For 11 crystals that contain silicon, the densities of states near the Fermi level were calculated with PBEsol using FLEUR, and the results are given in the following table. Prior to these calculations, PBE had been used to relax the crystal structures. The mean atomic mass given in the table was not a result of the calculations but followed from the chemical formula.

| crystal | mean atomic mass (u) | DOS within 0.2 eV of the Fermi level (states/eV per atom) |
|---|---|---|
| Ti2VSi5Ge (I4mm) | 40.0 | 0.676 |
| FeRuSi4 (P4/mmm) | 44.9 | 0.620 |
| Ti3NiSi4 (Pm) | 39.3 | 0.558 |
| PdSi (I-4m2) | 67.3 | 0.532 |
| Ni4PtSi3 (R3) | 64.3 | 0.489 |
| HfTa3Si4 (Pmm2) | 104.2 | 0.461 |
| CoRuSi4 (P4/mmm) | 45.4 | 0.441 |
| SiSn (I-4m2) | 73.4 | 0.420 |
| TiCoSi2Ge2 (R3m) | 51.4 | 0.378 |
| PtSi (Pnma) | 111.6 | 0.244 |
| SiPb (zinc blende) | 117.6 | 0.121 |

The table showed a tendency for the mean atomic mass to be lower in crystals where the density of states near the Fermi level was higher. One exception was PdSi, whose density of states near the Fermi level of 0.532 states/eV per atom was higher than the 0.441 states/eV per atom of CoRuSi4, while its mean atomic mass, 67.3 u, was higher than that of CoRuSi4, 45.4 u. Of the crystals in the table, Ti2VSi5Ge had the highest density of states near the Fermi level, at 0.676 states/eV per atom, and SiPb the lowest, at 0.121 states/eV per atom.